### Density, volume per atom and density of states near the Fermi level for crystals of three elements

The values in the table are not measured but calculated: density, volume per atom and density of states near the Fermi level for 17 crystals of three elements, obtained with LDA in GPAW. The mean atomic mass is not a result of the calculations. It follows directly from the chemical formula.

| crystal | structure | density (g/cm³) | volume per atom (Å³) | mean atomic mass (u) | DOS within 0.2 eV of the Fermi level (states/eV per atom) |
|---|---|---|---|---|---|
| ZrWSi2 | Pmmm | 8.92 | 15.42 | 83 | 0.548 |
| TiTaN | P4/nmm | 11.05 | 12.17 | 81 | 0.479 |
| Cu2SiO4 | I-42m | 4.87 | 10.69 | 31 | 0.474 |
| ZnNiSb | half-Heusler | 8.45 | 16.10 | 82 | 0.352 |
| AlCuPt2 | P4/mmm | 14.98 | 13.32 | 120 | 0.182 |
| HfTaSi2 | P4/mmm | 10.06 | 17.16 | 104 | 0.533 |
| TaPbSe2 | P-6m2 | 9.84 | 23.03 | 137 | 0.369 |
| AgWO3 | cubic perovskite | 9.91 | 11.39 | 68 | 0.215 |
| Al4CoIr | P4/mmm | 6.45 | 15.42 | 60 | 0.376 |
| Al2NiRh | Heusler | 7.27 | 12.31 | 54 | 0.587 |
| HfAlPd2 | Heusler | 11.10 | 15.64 | 105 | 0.582 |
| MgInNi2 | Heusler | 7.84 | 13.59 | 64 | 0.553 |
| TaPC2 | P6_3mc | 8.64 | 11.34 | 59 | 0.701 |
| Zr3Ag3Sn2 | P4mm | 9.04 | 19.17 | 104 | 0.417 |
| TiWO4 | I-4m2 | 7.81 | 10.48 | 49 | 0.291 |
| NbMoN2 | P6_3/mmc | 9.08 | 9.92 | 54 | 0.309 |
| HfSiC2 | P-6m2 | 7.63 | 12.55 | 58 | 0.180 |

As a rule, the mean atomic mass and the density rise together here, although the rule need not hold for every pair. A case that runs against it is MgInNi2, whose mean atomic mass of 64 u exceeds the 54 u of NbMoN2, while its density of 7.84 g/cm³ is lower than the value for NbMoN2, 9.08 g/cm³. Comparing MgInNi2 with NbMoN2, we find that MgInNi2 has the heavier atoms but also the larger volume per atom (13.59 Å³ against 9.92 Å³). The larger volume explains why MgInNi2 is less dense. The trend also fails for Zr3Ag3Sn2 and TiTaN: Zr3Ag3Sn2 has the higher mean atomic mass of the two (104 u against 81 u), but its density is lower, 9.04 g/cm³ compared with 11.05 g/cm³ for TiTaN. For Zr3Ag3Sn2, the heavier atoms would by themselves raise the density. Each atom, however, occupies more room than in TiTaN (19.17 Å³ against 12.17 Å³), and this is why Zr3Ag3Sn2 ends up the less dense of the two. The highest density in the table is that of AlCuPt2, at 14.98 g/cm³. At the other end stands Cu2SiO4, with 4.87 g/cm³.